**Table of band gaps for crystals of four elements**

Listed below are the calculated band gaps of 9 crystals of four elements. The calculations were done with G0W0@r2SCAN in VASP 6.6.1. The geometries entering these calculations come from a prior relaxation with r2SCAN+D3(BJ). The mean atomic mass in the table is not a result of the calculations. It follows directly from the chemical formula.

```
crystal     structure  band gap (eV)  mean atomic mass (u)
Zr2Sn2SeS7       P3m1          1.637                    60
WMo3Se4S4          Cm          1.294                    76
TiAs2O6F2       P-3m1          4.814                    30
TiP2O6F2        P-3m1          4.989                    22
TiN2O6F2        P-3m1          3.108                    19
WMo3Se6S2          Cm          1.250                    84
CuH4Cl2O2        Pmna          4.306                    19
TiSb2O6F2       P-3m1          3.633                    39
WMo3SeS7           Cm          1.325                    65
```

At the two ends of the range in band gap are TiP2O6F2, with 4.989 eV, and WMo3Se6S2, with 1.250 eV. Looking down the table, one sees that the mean atomic mass mostly runs opposite to the band gap: crystals with a larger band gap usually have a lower mean atomic mass. TiAs2O6F2 is an exception to this trend: its band gap is larger than that of TiN2O6F2 (4.814 eV against 3.108 eV), yet its mean atomic mass is higher (30 u against 19 u). The series TiN2O6F2 3.108 eV, TiP2O6F2 4.989 eV, TiAs2O6F2 4.814 eV, TiSb2O6F2 3.633 eV differs in a single element, taken from successive rows of one group, yet the band gap shows no steady trend along it.